The bulk modulus, Debye temperature and mean nearest-neighbour distance in the following table were computed in SevenNet with SevenNet-l3i5, for 9 crystals of space group C2/m that contain arsenic.

| crystal | bulk modulus (GPa) | elastic Debye temperature (K) | mean nearest-neighbour distance (Å) |
|---|---|---|---|
| Hf3As2 | 131.04 | 253.6 | 2.69 |
| Hf5MnAs4 | 125.53 | 258.5 | 2.65 |
| Ta2As3 | 102.89 | 255.9 | 2.59 |
| CaLaPd4As4 | 94.09 | 157.4 | 2.69 |
| Nb2As3 | 92.59 | 297.7 | 2.60 |
| Sc5Al2As7 | 82.46 | 325.8 | 2.67 |
| CsSrFe4As4 | 63.71 | 246.7 | 2.53 |
| RbSrFe4As4 | 61.42 | 254.3 | 2.52 |
| TaPb2AsS6 | 61.29 | 189.8 | 2.56 |

On the whole, the bulk modulus tends to be higher where the mean nearest-neighbour distance is larger. This does not hold for Sc5Al2As7 and Ta2As3. Although Sc5Al2As7 has a larger mean nearest-neighbour distance, 2.67 Å against 2.59 Å, its bulk modulus of 82.46 GPa is lower than the 102.89 GPa of Ta2As3. Of CaLaPd4As4 and Hf5MnAs4, CaLaPd4As4 has the larger mean nearest-neighbour distance, 2.69 Å to 2.65 Å, and still its bulk modulus (94.09 GPa) is lower than that of Hf5MnAs4 (125.53 GPa). So this pair breaks the tendency too.